**On the net spin moments per atom of crystals that contain lanthanum**

The following table gives the calculated net spin moments per atom of 9 crystals that contain lanthanum. The calculations were carried out with LDA in FLEUR MaX-R8.1. The crystal structures had been relaxed beforehand with PBE. The mean atomic mass given in the table is not a result of the calculations but follows directly from the formula.

\begin{tabular}{lrr}
\hline
crystal & net moment per atom (μB) & mean atomic mass (u) \\
\hline
LaGdSeO2 (P3m1) & 1.400 & 81.43 \\
LaGdTeO2 (P3m1) & 1.400 & 91.15 \\
LaGdSO2 (P3m1) & 1.400 & 72.04 \\
LaCo5 (P6/mmm) & 1.114 & 72.26 \\
LaMnSbO (P4/nmm) & 0.786 & 82.90 \\
La2AlFeO6 (I4/m) & 0.467 & 45.66 \\
LaNdH6 (R-3m) & 0.393 & 36.15 \\
LaCeH6 (R-3m) & 0.128 & 35.63 \\
La2AlCoO6 (P4/mmm) & 0.000 & 45.97 \\
\hline
\end{tabular}

Of the crystals listed, 3 contain gadolinium. Their mean net spin moment per atom is 1.400 μB, against 0.481 μB for the others. In general, a larger net spin moment per atom is accompanied by a higher mean atomic mass, although the relation is not strict. The tendency does not hold for LaGdSO2 and LaMnSbO. Here LaGdSO2 has the larger net spin moment per atom (1.400 μB, against 0.786 μB for LaMnSbO), but its mean atomic mass, 72.04 u, is lower than the 82.90 u found for LaMnSbO.